**Table of formation energy and band gap for crystals of space group Cmm2**

I used GPAW 26.7.0 with PBE to calculate the formation energy and band gap of 9 crystals of space group Cmm2, and the table lists the results. The mean atomic mass is fixed by the formula of each crystal and is therefore not a calculated result.

| crystal | formation energy (eV/atom) | mean atomic mass (u) | band gap (eV) |
|---|---|---|---|
| ZrHf2Pb3O9 | -2.4876 | 80.92 | 2.21 |
| Hf2NbMoC4 | -0.1268 | 74.23 | 0.00 |
| ZrNb2Pb3O9 | -2.1364 | 69.51 | 0.00 |
| ZrTi2Pb3O9 | -2.3557 | 63.50 | 2.16 |
| Si3Ge2PbC2 | 0.4549 | 57.59 | 0.00 |
| ZrHfSn2O8 | -2.5035 | 52.93 | 2.52 |
| W2SiGeO8 | -1.8199 | 49.70 | 0.00 |
| ZrHfGe2O8 | -2.4312 | 45.25 | 2.29 |
| ZrHfSi2O8 | -2.8271 | 37.82 | 2.92 |

The table shows a general trend of smaller band gaps in crystals with higher formation energies. Compared with ZrHf2Pb3O9, ZrHfGe2O8 has a higher formation energy, -2.4312 eV/atom against -2.4876 eV/atom. Its band gap, however, is larger: 2.29 eV for ZrHfGe2O8 and 2.21 eV for ZrHf2Pb3O9. Taking the 6 crystals that contain zirconium as a group, I obtain a mean band gap of 2.02 eV, against 0.00 eV for all other entries. Measured band gaps are usually larger than those calculated with PBE.